## Minimum direct gap and ionisation energy for a set of films that contain sulfur

Using SIESTA with PBE+D3, I obtained minimum direct gap and ionisation energy for 7 films that contain sulfur. These are listed in the table. The geometries had been relaxed with PBEsol before I ran these calculations.

```
crystal           crystal structure    film  minimum direct gap (eV)  ionisation energy (eV)
MgZn3SeS3(010)                   Cm   5.8 Å                    3.084                   6.136
MgCdTeS(11-20)                 P3m1   4.3 Å                    3.036                   5.938
MgZn3HgS5(11-20)                R3m   5.8 Å                    2.419                   5.862
MgCd4Se4S(100)                 Imm2   4.3 Å                    2.304                   5.693
MgHg4S5(100)                  I-4m2   8.3 Å                    1.295                   5.510
LiCuS(101)                 P4_2/mmc  12.7 Å                    1.157                   3.482
Rb2S(010)                      Pnma   7.6 Å                    1.644                   2.175
```

Of all the crystals, MgZn3SeS3(010) has the highest ionisation energy, at 6.136 eV, and Rb2S(010) has the lowest, at 2.175 eV. On the whole, a higher ionisation energy goes with a larger minimum direct gap in this table. MgHg4S5(100) and Rb2S(010) are an exception. MgHg4S5(100) has the higher ionisation energy (5.510 eV against 2.175 eV). Yet its minimum direct gap is smaller, at 1.295 eV against 1.644 eV.